To get a feel for how such data can be read, we start from a table of 8 crystals of the Cu3Au type that contain zirconium. Their formation energy and lattice parameter a were calculated with PET-OMAD-S in UPET. The mean atomic mass is listed only for comparison, since it can be found from the formula without any calculation.

```
crystal  formation energy (eV/atom)  mean atomic mass (u)  a (Å)
ZrPt3                         -1.05                   169  3.995
ZrIr3                         -0.74                   167  3.932
ZrRh3                         -0.71                   100  3.901
Zr3Si                         -0.48                    75  4.239
ZrAl3                         -0.47                    43  4.072
Zr3Al                         -0.32                    75  4.327
ScZr3                          0.00                    80  4.464
Zr3Hf                          0.04                   113  4.449
```

- There is a clear trend between the formation energy and the lattice parameter a. On the whole, the crystals with a higher formation energy also show a larger lattice parameter a.
- The comparison of ZrRh3 with ZrPt3 goes against the trend. Although ZrRh3 has the higher formation energy of the two, -0.71 eV/atom rather than -1.05 eV/atom, its lattice parameter a is smaller: 3.901 Å against 3.995 Å.
- Of all the crystals listed, ScZr3 has the largest lattice parameter a (4.464 Å) and ZrRh3 the smallest (3.901 Å).